**Formation energy, mean nearest-neighbour distance and density of crystals that contain lithium**

We have now calculated the formation energy, mean nearest-neighbour distance and density for 10 crystals that contain lithium, using PBEsol in VASP, and the results are collected in the table.

```
crystal              formation energy (eV/atom)  mean nearest-neighbour distance (Å)  density (g/cm³)
Li2Mg (cubic Laves)                     −0.0031                                 2.91              1.1
Li4Al4Si3Ge (P-43m)                     −0.2359                                 2.56              2.4
LiMnPO4 (P-42_1m)                       −2.1147                                 1.69              3.0
LiScI2N2 (P2_1/c)                       −0.8706                                 2.11              3.4
Li3BiS3 (R3c)                           −0.9697                                 2.41              4.1
Li2Fe2CS (P4mm)                         −0.3777                                 2.13              4.3
LiInSe (C2/m)                           −0.4978                                 2.54              4.3
LiIn (CsCl type)                        −0.3097                                 2.90              5.4
LiAg2 (P6/mmm)                          −0.0646                                 2.69              7.3
LiGaPd2 (Heusler)                       −0.6995                                 2.58              9.0
```

As a rough rule here, the larger the mean nearest-neighbour distance, the higher the formation energy. A case that breaks the pattern is LiGaPd2 next to Li2Fe2CS. Its mean nearest-neighbour distance is larger, 2.58 Å compared with 2.13 Å, and still its formation energy is lower, −0.6995 eV/atom compared with −0.3777 eV/atom.